Films that contain manganese: calculated net spin moment per atom and density of states near the Fermi level

All values of net spin moment per atom and density of states near the Fermi level in the table refer to 10 films that contain manganese and were computed with VASP at the PBE level. The geometries were taken from earlier relaxations performed with PBEsol.

| crystal | crystal structure | film | net moment per atom (μB) | DOS within 0.2 eV of the Fermi level (states/eV per atom) |
|---|---|---|---|---|
| LiMnAs(100) | P4/nmm | 7.6 Å | 0.8 | 0.5 |
| MnAs(100) | Pnma | 10.8 Å | 1.2 | 0.5 |
| MnAu2(001) | I4/mmm | 8.6 Å | 1.5 | 0.6 |
| MnSi(001) | P2_13 | 4.5 Å | 1.1 | 0.6 |
| MnFeGe2(100) | P2_1 | 4.6 Å | 1.1 | 0.7 |
| MnTe2(001) | Pa-3 | 12.6 Å | 0.7 | 0.8 |
| MnRh(110) | CsCl type | 12.7 Å | 2.1 | 0.9 |
| Nb5Mn3Cr2(010) | – | 11 Å, Cr at the surface | 0.1 | 1.1 |
| MnNi3(111) | – | 8 Å, Ni at the surface | 1.3 | 1.1 |
| Mn3Ge(111) | Cu3Au type | 10.4 Å | 1.3 | 1.2 |

The net spin moment per atom is largest for MnRh(110) (2.1 μB) and smallest for Nb5Mn3Cr2(010) (0.1 μB). The data do not reveal a clear dependence of the density of states near the Fermi level on the net spin moment per atom.